## Films with (11-20) faces: band gap, surface energy and mean nearest-neighbour distance

Data: band gap, surface energy and mean nearest-neighbour distance of 6 films with (11-20) faces, each value calculated in SIESTA with AM05.

```
crystal,crystal structure,film,band gap (eV),surface energy (J/m²),mean nearest-neighbour distance (Å)
TiRh(11-20),R-3m,8.8 Å,0.000,2.119,2.555
LiVO2(11-20),R-3m,4.1 Å,0.000,1.526,1.922
Na3N(11-20),P6/mmm,4.4 Å,0.000,0.193,2.378
NiRu2(11-20),P-3m1,3.9 Å,0.000,3.139,2.425
CaMg(11-20),R-3m,14.8 Å,0.000,0.681,3.374
AlN(11-20),wurtzite,9.4 Å,3.142,2.515,1.852
```

Crystals with a larger band gap mostly have a smaller mean nearest-neighbour distance. The largest mean nearest-neighbour distance belongs to CaMg(11-20) (3.374 Å), the smallest mean nearest-neighbour distance to AlN(11-20) (1.852 Å).